### Table of lattice parameter c, band gap and volume per atom for crystals of space group Pnnm

The table below lists the lattice parameter c, band gap and volume per atom of 10 crystals of space group Pnnm, calculated with LDA in Quantum ESPRESSO. The mean atomic mass follows from the formula of each crystal, so it is not a calculated result.

```
crystal  mean atomic mass (u)  c (Å)  band gap (eV)  volume per atom (Å³)
CoTe2                     105   3.85          0.000                 20.75
WMoN2                      77   2.81          0.000                  9.70
RuSe2                      86   3.72          0.591                 17.61
OsP2                       84   2.90          0.788                 14.37
FeS2                       40   3.32          0.925                 12.70
RuTe2                     119   4.01          0.362                 22.40
RuAs2                      84   2.95          0.443                 16.34
CoSe2                      72   3.55          0.000                 16.02
NiAs2                      70   3.51          0.000                 15.68
OsAs2                     113   3.00          0.648                 16.63
```

Of all crystals in the table, RuTe2 has the largest lattice parameter c (4.01 Å), and WMoN2 has the smallest lattice parameter c (2.81 Å). On the whole, the lattice parameter c rises with the volume per atom: where the volume per atom is larger, the lattice parameter c is mostly larger too.

Not every pair fits. Take RuAs2 (volume per atom 16.34 Å³, lattice parameter c 2.95 Å) and FeS2 (volume per atom 12.70 Å³, lattice parameter c 3.32 Å): RuAs2 has the larger volume per atom, yet its lattice parameter c is smaller. Likewise, OsAs2 has a larger volume per atom than CoSe2 (16.63 Å³ and 16.02 Å³), although the lattice parameter c of OsAs2, 3.00 Å, is smaller than the 3.55 Å found for CoSe2. The volume per atom is practically the same for RuAs2 (16.34 Å³) and for CoSe2 (16.02 Å³). Even so, the lattice parameter c of RuAs2 is 2.95 Å and that of CoSe2 is 3.55 Å.